Included here are 7 crystals of space group Pmc2_1 that contain selenium, each with its lattice parameter b and lattice parameter c. The calculations were carried out in CP2K at the rev-vdW-DF2 level.

| crystal | b (Å) | c (Å) |
|---|---|---|
| Ge2SeS | 4.40 | 10.960 |
| GeSnSe2 | 4.52 | 11.510 |
| Ge2TeSe | 4.51 | 11.561 |
| Sn2SeS | 4.50 | 11.704 |
| Sn2TeSe | 4.70 | 12.203 |
| Mo2SeS3 | 5.57 | 12.623 |
| Pb2TeSe | 4.56 | 13.027 |

Of the crystals listed, Ge2SeS has the smallest lattice parameter b (4.40 Å) and Mo2SeS3 the largest (5.57 Å). Crystals with a larger lattice parameter b generally also have a larger lattice parameter c, although the pattern is not without exceptions. The trend does not hold for GeSnSe2 and Sn2SeS. Although GeSnSe2 has the larger lattice parameter b of the two (4.52 Å versus 4.50 Å), its lattice parameter c of 11.510 Å is smaller than that of Sn2SeS (11.704 Å).